For 6 crystals of space group P-3m1 that contain platinum, the table gives density, volume per atom, lattice parameter c and density of states near the Fermi level. The values come from optB86b-vdW calculations run in VASP 6.6.1.

```
crystal  density (g/cm³)  volume per atom (Å³)  c (Å)  DOS within 0.2 eV of the Fermi level (states/eV per atom)
AuPtSn2             12.1                 21.61  5.554                                                        0.5
PdPtSn2             11.0                 20.30  5.513                                                        0.4
NiPtSn2             10.9                 18.76  5.261                                                        0.4
CuPtSn2             10.5                 19.70  5.269                                                        0.4
AgPtSn2             10.3                 21.75  5.661                                                        0.4
Al3Pt2               9.7                 16.11  5.217                                                        0.2
```

Of all entries, AgPtSn2 has the largest lattice parameter c (5.661 Å) and Al3Pt2 the smallest (5.217 Å). Volume per atom and lattice parameter c put the crystals in one and the same order, with no exception. In CuPtSn2 5.269 Å, AgPtSn2 5.661 Å, AuPtSn2 5.554 Å, only one element changes, going down a group, but the lattice parameter c shows no steady direction.